**Maximum zone-centre phonon frequency without LO shift, band gap, density and mean nearest-neighbour distance of crystals that contain barium**

The table below lists the maximum zone-centre phonon frequency without LO shift, band gap, density and mean nearest-neighbour distance of 11 crystals that contain barium, as calculated with vdW-DF-cx in SIESTA 5.4.2.

```
crystal           structure  max. phonon at Γ, no LO shift (cm⁻¹)  band gap (eV)  density (g/cm³)  mean nearest-neighbour distance (Å)
BaSrF4               P4/nmm                                 358.1            6.7             4.64                               2.5796
Ba2Cl2O                Ibam                                 432.8            3.7             4.24                               2.7574
BaIn              CsCl type                                  96.7            0.0             5.63                               3.6418
BaSe3               P-42_1m                                 224.3            1.0             5.68                               2.6870
BaCu2S2              I4/mmm                                 297.5            0.4             5.80                               2.5661
Ba2Br2O                Ibam                                 420.4            3.5             4.86                               2.8275
BaHf2PbO6              Amm2                                 748.7            3.5             9.24                               2.1826
BaCaHf2O6              Amm2                                 798.4            3.7             7.43                               2.1589
Ba3Mo2O7             I4/mmm                                 611.5            0.0             6.83                               2.1988
BaTiO3     cubic perovskite                                 470.9            1.8             6.12                               2.1577
Ba2CuO2F               R-3m                                 621.0            2.3             5.01                               2.2413
```

A tendency can be seen in the table: a higher maximum zone-centre phonon frequency without LO shift mostly comes with a smaller mean nearest-neighbour distance. Ba2Cl2O and BaCu2S2 form an exception: with maximum zone-centre phonon frequency without LO shift values of 432.8 cm⁻¹ and 297.5 cm⁻¹, the mean nearest-neighbour distance of Ba2Cl2O (2.7574 Å) is larger than that of BaCu2S2 (2.5661 Å). Of the crystals listed, BaCaHf2O6 has the highest maximum zone-centre phonon frequency without LO shift, 798.4 cm⁻¹, and BaIn the lowest, 96.7 cm⁻¹. Averaged over the 7 crystals that contain oxygen, the maximum zone-centre phonon frequency without LO shift is 586.2 cm⁻¹. For the remaining crystals the mean is 244.2 cm⁻¹.